**Properties of point defects in crystals that contain yttrium: gap between filled and empty levels and maximum atomic spin moment**

Calculated values of gap between filled and empty levels and maximum atomic spin moment are given below for 9 point defects in crystals that contain yttrium. All calculations were performed with PBEsol in the unnamed plane-wave code.

```
crystal    crystal structure                                      defect  gap between filled and empty levels (eV)  max. spin moment of an atom (μB)
Y2O3                   P-3m1                  Ba-doped, cell of 45 atoms                                      0.00                               0.1
Cs2YAgBr6              Fm-3m           Cs interstitial, cell of 31 atoms                                      0.00                               0.1
YScAlInO6                 R3                  Zn-doped, cell of 40 atoms                                      0.00                               0.1
Y2C3N6                  C2/m                  Ga-doped, cell of 33 atoms                                      0.12                               0.2
YGaO3                 P6_3cm                   P-doped, cell of 30 atoms                                      0.54                               0.3
YTaO4                   C2/c                                    12.5% Mo                                      0.38                               0.5
YNbO4                   C2/c                 Y vacancy, cell of 23 atoms                                      0.00                               0.5
Y2Sc4O9                   R3                                     11.1% N                                      0.83                               0.6
Y2TaNbO8                  C2  middle pair of N dopants, cell of 24 atoms                                      0.43                               1.1
```

In general, the gap between filled and empty levels is larger where the maximum atomic spin moment is larger. An exception is seen for the Y vacancy in YNbO4 and Ga-doped Y2C3N6: the Y vacancy in YNbO4 has the larger maximum atomic spin moment of the two (0.5 μB against 0.2 μB), yet its gap between filled and empty levels is smaller (0.00 eV against 0.12 eV).